Worked example: band gap and effective electron mass of crystals that contain zinc

Here we look at 7 crystals that contain zinc. Their band gap and effective electron mass were calculated with PBEsol+D3(BJ), using SIESTA, and are collected in the table. The structures were not relaxed with the same method: that step was done earlier with PBEsol. No calculation is needed for the mean atomic mass, which is determined by the formula alone.

```
crystal      structure  band gap (eV)  electron mass (mₑ)  mean atomic mass (u)
ZnSiN2            R-3m            2.4               0.445                 30.37
Mg4ZnSnO6         P2/m            1.0               0.553                 31.44
MgZn5O6             R3            1.2               0.188                 37.27
MgZn6O7            R3m            1.0               0.170                 37.76
Cs6ZnSnS6           Cm            2.0               0.423                 83.85
MgZnCd3Te5         R3m            1.0               0.087                106.49
Zn3Cd4HgTe8         C2            0.7               0.057                116.70
```

On the whole, the mean atomic mass decreases as the effective electron mass increases. Not every pair follows this. Although Mg4ZnSnO6 has a larger effective electron mass than ZnSiN2 (0.553 mₑ against 0.445 mₑ), its mean atomic mass is higher (31.44 u against 30.37 u). In this set, no crystal has an effective electron mass above that of Mg4ZnSnO6 (0.553 mₑ), and none has one below that of Zn3Cd4HgTe8 (0.057 mₑ).

Calculated band gaps from PBEsol+D3(BJ) are generally smaller than measured band gaps. Calculations of this kind do not tell us whether all of these crystals can be made. Some of them exist only on paper.